Point defects in crystals that contain aluminium compared by change in volume per atom and distance to the site's neighbours

Below are 11 point defects in crystals that contain aluminium with their change in volume per atom and distance to the site's neighbours. The values come from PET-OMat-S calculations in UPET 0.3.1.

```
crystal    crystal structure                                                               defect  change in volume (%)  mean distance to neighbours (Å)
Al6Cu2Ru               P-3m1                                           Ni-doped, cell of 36 atoms                 -0.43                           2.4572
BaAl2In2                Imm2                                                               10% Si                 -0.30                           2.7709
Al2PN                    R3m                                                              12.5% S                 -0.10                           2.3378
AlGaInAs3               P3m1                                                             11.1% Si                 -0.08                           2.4534
Al3Co2                  C2/m                                                             16.7% Fe                  0.02                           2.5997
TiAl3                 I4/mmm                                           Ta-doped, cell of 36 atoms                  0.04                           2.8396
TaAl3                 I4/mmm                                           Hf-doped, cell of 36 atoms                  0.84                           2.8561
Al4AsP3                I-42m  Sn-doped, −0.5% biaxial strain in the (001) plane, cell of 32 atoms                  1.65                           2.6207
Al2CoCu               P4/mmm                                                               25% Ru                  2.14                           2.5381
MgAl2O4               spinel                                            P-doped, cell of 56 atoms                  2.77                           2.3331
YScAl4N6                  Cm                                            S-doped, cell of 36 atoms                  3.16                           2.3328
```

The largest distance to the site's neighbours belongs to Hf-doped TaAl3 (2.8561 Å) and the smallest to S-doped YScAl4N6 (2.3328 Å). Across this table, the change in volume per atom gives no clear guide to the distance to the site's neighbours.